### Calculated surface energy and density of states near the Fermi level of films that contain ruthenium

Below are 17 films that contain ruthenium with their surface energy and density of states near the Fermi level. We computed them with PBEsol, using the unnamed code.

| crystal | crystal structure | film | surface energy (J/m²) | DOS within 0.2 eV of the Fermi level (states/eV per atom) |
|---|---|---|---|---|
| TiRu2Si(110) | Heusler | 18.9 Å | 2.8 | 0.251 |
| RuB2(100) | Pmmn | 8.5 Å | 2.9 | 0.292 |
| RuOsB4(110) | Pmm2 | 9.7 Å | 2.4 | 0.310 |
| Ti4AlRu5(101) | P4/mmm | 6.0 Å | 3.1 | 0.510 |
| TiTaAl2Ru4(11-20) | R-3m | 8.6 Å | 2.8 | 0.536 |
| Al2NiRu(110) | P4/mmm | 8.4 Å | 2.2 | 0.544 |
| LiIn2Ru(110) | Heusler | 11.4 Å | 1.1 | 0.557 |
| ZrRu(110) | CsCl type | 4.6 Å | 2.1 | 0.690 |
| TiAlRu2(110) | Heusler | 8.5 Å | 2.6 | 0.713 |
| Al4NiIr2Ru(10-10) | R-3m | 4.8 Å | 2.6 | 0.735 |
| Sc3RuC4(100) | Immm | 4.9 Å | 2.4 | 0.748 |
| RuSn2(100) | I4/mcm | 12.7 Å | 1.3 | 0.749 |
| V2Ru3Ge2(11-20) | R3m | 6.2 Å | 2.3 | 0.845 |
| Ti4NbRu5(101) | P4/m | 5.6 Å | 3.0 | 0.879 |
| Nb8Ru(101) | I4/mmm | 6.1 Å | 2.9 | 1.158 |
| NiPd2RuGe2(001) | P-4m2 | 6.4 Å | 1.4 | 1.159 |
| Rh2Ru5(100) | C2/m | 13.2 Å | 3.1 | 1.211 |

Across the table, the density of states near the Fermi level ranges from 0.251 states/eV per atom for TiRu2Si(110) to 1.211 states/eV per atom for Rh2Ru5(100). There is no clear trend between density of states near the Fermi level and surface energy among these crystals. Compare Al4NiIr2Ru(10-10) and RuSn2(100). Their density of states near the Fermi level is almost the same, 0.735 states/eV per atom and 0.749 states/eV per atom, but the surface energy differs: 2.6 J/m² against 1.3 J/m².